Here we look at 7 crystals of space group Fm-3m that contain scandium. For each one, PBE calculations in VASP gave the band gap and mean nearest-neighbour distance shown in the table.

```
crystal     band gap (eV)  mean nearest-neighbour distance (Å)
LaSc3               0.000                                 3.30
ScTaPb2Se6          0.000                                 2.76
ScTaPb2S6           0.195                                 2.63
ScTaPb2O6           2.593                                 2.19
ScPb2SbO6           2.655                                 2.19
Ba2ScTaO6           3.022                                 2.21
ScF3                3.293                                 2.32
```

In most cases a crystal with a larger band gap than another has a smaller mean nearest-neighbour distance. An exception is ScF3: its band gap is larger than that of ScTaPb2O6 (3.293 eV against 2.593 eV), yet its mean nearest-neighbour distance is larger (2.32 Å against 2.19 Å). A series in which one element moves down its group shows the mean nearest-neighbour distance increasing at every step: ScTaPb2O6 2.19 Å, ScTaPb2S6 2.63 Å, ScTaPb2Se6 2.76 Å.